**Calculated volume per atom, lattice parameter c, Fermi velocity and density of states near the Fermi level of crystals of the NiAs type**

This table covers 8 crystals of the NiAs type. For each crystal it gives the volume per atom, lattice parameter c, Fermi velocity and density of states near the Fermi level. The values come from calculations with r2SCAN+D3(BJ) in VASP 6.6.1.

| crystal | volume per atom (Å³) | c (Å) | mean Fermi velocity (×10⁵ m/s) | DOS within 0.2 eV of the Fermi level (states/eV per atom) |
|---|---|---|---|---|
| InTe | 29.98 | 7.591 | 8.6 | 0.3 |
| AsTe | 25.28 | 7.466 | 9.3 | 0.5 |
| GaTe | 24.97 | 7.054 | 10.1 | 0.2 |
| LuS | 19.37 | 6.685 | 5.1 | 0.5 |
| GaSe | 20.40 | 6.674 | 8.7 | 0.3 |
| GaS | 17.65 | 6.431 | 8.1 | 0.3 |
| CuTe | 20.04 | 5.316 | 7.7 | 0.5 |
| CuSn | 18.25 | 4.985 | 12.0 | 0.3 |

The volume per atom ranges from 17.65 Å³ for GaS to 29.98 Å³ for InTe. The lattice parameter c and the volume per atom tend to rise together. There may be exceptions. The tendency does not hold for LuS and GaSe. The lattice parameter c of LuS is 6.685 Å, that of GaSe is 6.674 Å. The volume per atom of LuS is 19.37 Å³, that of GaSe is 20.40 Å³, so it is smaller for LuS. Take the 4 crystals that contain tellurium. Their volumes per atom average 25.07 Å³. The remaining crystals average 18.92 Å³.